The table lists the maximum atomic spin moment and density of states near the Fermi level of 11 films that contain nickel. All values were calculated with PBE in FLEUR MaX-R8.1. The atomic positions and cell shapes were taken from a prior PBEsol relaxation.

```
crystal         crystal structure                     film  max. spin moment of an atom (μB)  DOS within 0.2 eV of the Fermi level (states/eV per atom)
MnNi(110)               CsCl type                    4.1 Å                              3.52                                                      0.664
AlFe2Ni3(110)                   –  10 Å, Al at the surface                              2.53                                                      0.691
FeNi3(111)             Cu3Au type                    8.1 Å                              2.92                                                      0.800
Fe3Ni2Pt3(111)                  –   8 Å, Pt at the surface                              2.73                                                      0.834
FeNi(110)                  P4/mmm                   10.5 Å                              2.93                                                      0.847
FeNiPt2(110)                 Pmmm                    8.6 Å                              3.14                                                      1.080
Fe2Ni3Ru(110)                   –  10 Å, Ru at the surface                              2.57                                                      1.110
Co2Ni3(111)                     –  10 Å, Co at the surface                              1.80                                                      1.266
Ni3Cu(111)             Cu3Au type                    8.1 Å                              0.54                                                      1.300
NiPd(110)                  P4/mmm                   11.3 Å                              0.88                                                      1.552
Ni3Pt(111)             Cu3Au type                    8.3 Å                              0.78                                                      1.592
```

Of all crystals listed, MnNi(110) has the largest maximum atomic spin moment (3.52 μB). Ni3Cu(111) has the smallest maximum atomic spin moment (0.54 μB). The maximum atomic spin moment generally decreases with increasing density of states near the Fermi level. This holds for most, though not necessarily all, of the crystals.

An example against the trend is FeNiPt2(110). Its density of states near the Fermi level of 1.080 states/eV per atom exceeds the 0.691 states/eV per atom of AlFe2Ni3(110). Its maximum atomic spin moment of 3.14 μB is nonetheless larger than that of AlFe2Ni3(110), which is 2.53 μB. Of the crystals listed, 6 contain iron. These have a mean maximum atomic spin moment of 2.80 μB, compared with 1.50 μB for the remainder.